## Computed net spin moment per atom and volume per atom across crystals that contain copper

This entry collects 11 crystals that contain copper. For each one, the net spin moment per atom and volume per atom were calculated with PBE, and the runs were done in GPAW.

```
crystal,structure,net moment per atom (μB),volume per atom (Å³)
TiCu,P4/mmm,0.5,14.37
CoCuSe2,P3m1,0.4,20.08
InCuF4,R-3m,0.0,12.89
AlInCo2Cu2,P-6m2,0.3,13.49
CsCuBr3,P6_3/mmc,0.2,32.53
Mn2In8CuAu,P422,0.0,21.23
Co2Cu,P4/mmm,1.2,13.78
MnAlCoCu,P4mm,1.1,12.61
CdCuGe2O6,R3,0.1,11.02
MnCuSe2,P3m1,1.0,22.65
NiCuRh,P3m1,0.4,12.61
```

If you sort the entries by volume per atom, the net spin moment per atom does not follow any clear pattern.

Expect measured densities to be a little higher: PBE tends to give volumes slightly larger than measured.